Results for crystals that contain selenium, minimum direct gaps

Calculated minimum direct gaps are given for 15 crystals that contain selenium. The calculations were done with HSE06@PBE in GPAW 26.7.0. A separate method, PBEsol, was used earlier to relax the structures. The mean atomic mass was not calculated here. It is given by the chemical formula alone.

| crystal | minimum direct gap (eV) | mean atomic mass (u) |
|---|---|---|
| Pb7Bi4Se13 (C2/m) | 0.9 | 138.04 |
| ZrHf3Se8 (Pmm2) | 1.1 | 104.87 |
| Al2Ga2Bi2Se9 (Pbam) | 1.3 | 88.14 |
| Cd2SeS (Cm) | 1.7 | 83.96 |
| Zn4Te2SeS (Amm2) | 1.8 | 78.47 |
| MgBeSe2 (R-3m) | 2.3 | 47.81 |
| CdPbSeS (P3m1) | 2.3 | 107.66 |
| LaLuMgSe4 (I4mm) | 2.4 | 93.44 |
| Na2CdSnSe4 (I-42m) | 2.4 | 74.12 |
| MgCd2SeS2 (Imm2) | 2.5 | 65.37 |
| Ga4SeS3 (Pm) | 2.8 | 56.76 |
| Mg4TeSe3 (Cm) | 2.8 | 57.72 |
| Li2CdSiSe4 (I-4) | 3.4 | 58.78 |
| Be3CdSe3S (R3m) | 3.5 | 51.05 |
| LiHSe (Pmc2_1) | 3.6 | 28.97 |

When the crystals are compared, a higher mean atomic mass is usually matched by a smaller minimum direct gap. One exception is Li2CdSiSe4 compared with MgBeSe2: Li2CdSiSe4 has the higher mean atomic mass of the two (58.78 u against 47.81 u), yet its minimum direct gap is larger (3.4 eV against 2.3 eV).